Here we look at 6 crystals of space group Imm2 that contain ruthenium. Their net spin moment per atom, formation energy and degree of spin polarisation near the Fermi level were calculated with PBE in GPAW and are given in the table.

| crystal | net moment per atom (μB) | formation energy (eV/atom) | degree of spin polarisation (%) |
|---|---|---|---|
| CoIrRu | 0.3 | 0.03 | 19.4 |
| CoRhRu | 0.3 | 0.09 | 18.6 |
| CaRu2PbO6 | 0.3 | −1.35 | 31.7 |
| SrCaRu2O6 | 0.4 | −1.78 | 57.7 |
| BaCaRu2O6 | 0.4 | −1.73 | 57.5 |
| CoCuRu | 0.4 | 0.25 | 14.2 |

There is not a single exception: the sequence in formation energy is the sequence in degree of spin polarisation near the Fermi level reversed. The degree of spin polarisation near the Fermi level spans from 14.2 % for CoCuRu to 57.7 % for SrCaRu2O6. The mean degree of spin polarisation near the Fermi level is 49.0 % for the 3 crystals that contain calcium and 17.4 % for those that do not.